Calculated density of states near the Fermi level, outward shift of the neighbours, defect formation energy and maximum shift of a host atom for carbon vacancies in crystals that contain carbon

Calculations with r2SCAN in VASP provide the density of states near the Fermi level, outward shift of the neighbours, defect formation energy and maximum shift of a host atom of the 20 carbon vacancies in crystals that contain carbon compiled below.

```
crystal     crystal structure                                               defect  DOS within 0.4 eV of the Fermi level (states/eV per atom)  mean outward shift of neighbours (Å)  defect formation energy (eV)  max. shift of a host atom (Å)
Si5C3                      Cm            C vacancy (site 3 of 3), cell of 31 atoms                                                      0.116                                -0.225                         0.696                          1.452
Hf4TaC5                  I4/m  C vacancy (next to 4 Hf and 2 Ta), cell of 29 atoms                                                      0.172                                 0.101                         1.446                          0.178
Si4Ge2SnC3               P3m1            C vacancy (site 2 of 3), cell of 29 atoms                                                      0.179                                -0.204                         0.249                          1.306
Hf2TaC3                  Immm            C vacancy (site 2 of 2), cell of 29 atoms                                                      0.208                                 0.088                         1.541                          0.156
ZrTi2C3                 P-3m1  C vacancy (next to 3 Ti and 3 Zr), cell of 23 atoms                                                      0.224                                 0.071                         1.334                          0.096
ZrHf2CN2                 Imm2                          C vacancy, cell of 29 atoms                                                      0.265                                 0.077                         2.401                          0.095
WSiC2                    P3m1            C vacancy (next to 4 W), cell of 31 atoms                                                      0.269                                -0.285                         0.034                          0.314
Nb2PC                P6_3/mmc                          C vacancy, cell of 31 atoms                                                      0.309                                 0.052                         1.423                          0.055
TaNbC2                   P2/m            C vacancy (site 3 of 4), cell of 23 atoms                                                      0.335                                 0.055                         0.600                          0.072
Ta2NbC3                 P-3m1           C vacancy (next to 6 Ta), cell of 23 atoms                                                      0.349                                 0.021                         0.842                          0.040
TaNb2C3                I4/mmm  C vacancy (next to 2 Nb and 4 Ta), cell of 29 atoms                                                      0.361                                 0.077                         0.718                          0.101
Ti3CN2                 I4/mmm                          C vacancy, cell of 29 atoms                                                      0.384                                 0.098                         1.429                          0.146
Nb2VCN2                I4/mmm                          C vacancy, cell of 29 atoms                                                      0.384                                -0.105                         0.151                          0.118
TaMoCN                  P-6m2                          C vacancy, cell of 31 atoms                                                      0.396                                 0.076                         1.393                          0.143
Zr2AlC               P6_3/mmc                          C vacancy, cell of 31 atoms                                                      0.427                                 0.069                         3.216                          0.070
W2C                     P-31m            C vacancy (site 1 of 2), cell of 26 atoms                                                      0.470                                -0.046                         0.375                          0.052
TaWC2                    Pmm2   C vacancy (next to 4 Ta and 2 W), cell of 31 atoms                                                      0.474                                 0.041                         1.267                          0.043
GaMo2C               P6_3/mmc                          C vacancy, cell of 31 atoms                                                      0.494                                -0.124                         0.054                          0.125
TiWMoC2                   R3m   C vacancy (next to 3 Mo and 3 W), cell of 34 atoms                                                      0.528                                -0.056                        -0.851                          0.089
V2AlC                P6_3/mmc                          C vacancy, cell of 31 atoms                                                      0.582                                -0.002                         2.622                          0.018
```

A higher defect formation energy generally goes with a larger outward shift of the neighbours in this set. The tendency does not hold for the C vacancy in V2AlC relative to the C vacancy in TaNb2C3: with 2.622 eV against 0.718 eV, the C vacancy in V2AlC has the higher defect formation energy, but its outward shift of the neighbours of -0.002 Å is smaller than that of the C vacancy in TaNb2C3, 0.077 Å. A similar departure occurs for the C vacancy in Zr2AlC and the C vacancy in Ti3CN2. Although the C vacancy in Zr2AlC has the higher defect formation energy (3.216 eV, compared with 1.429 eV for the C vacancy in Ti3CN2), the outward shift of the neighbours of the C vacancy in Zr2AlC is smaller, at 0.069 Å against 0.098 Å.

Only neutral defects are treated, and their energies are referenced to the pure elements, with which atoms are exchanged.